Calculations with r2SCAN+D4 in the unnamed code have given us the volume per atom, formation energy, effective electron mass and effective hole mass of 6 crystals that contain lithium, which are set out in the table below.

| crystal | volume per atom (Å³) | formation energy (eV/atom) | electron mass (mₑ) | hole mass (mₑ) |
|---|---|---|---|---|
| LiBiO3 (R-3) | 12.26 | -1.34 | 0.39 | 2.70 |
| RbLiIBr (R3m) | 33.41 | -1.79 | 0.37 | 1.06 |
| LiAlS2 (P6_3/mmc) | 19.27 | -1.28 | 0.51 | 0.84 |
| Li4CuAgSb2 (R3m) | 16.61 | -0.48 | 0.38 | 0.16 |
| Na3LiH4 (Pm-3m) | 12.43 | -0.32 | 0.62 | 1.07 |
| Li3SI (R3) | 20.95 | -1.48 | 0.35 | 0.77 |

- Among these crystals, RbLiIBr has the largest volume per atom, at 33.41 Å³, while LiBiO3 has the smallest, at 12.26 Å³.
- Looking across the table, the volume per atom and the formation energy mostly move in opposite directions, so that a larger volume per atom usually comes with a lower formation energy.
- The comparison between Li4CuAgSb2 and LiBiO3 runs the other way. Although the volume per atom of Li4CuAgSb2 is larger, at 16.61 Å³ against 12.26 Å³, its formation energy is higher, at -0.48 eV/atom against -1.34 eV/atom.
- The formation energy of LiBiO3 and of Na3LiH4 differs clearly (-1.34 eV/atom and -0.32 eV/atom) even though their volume per atom is nearly identical (12.26 Å³ and 12.43 Å³).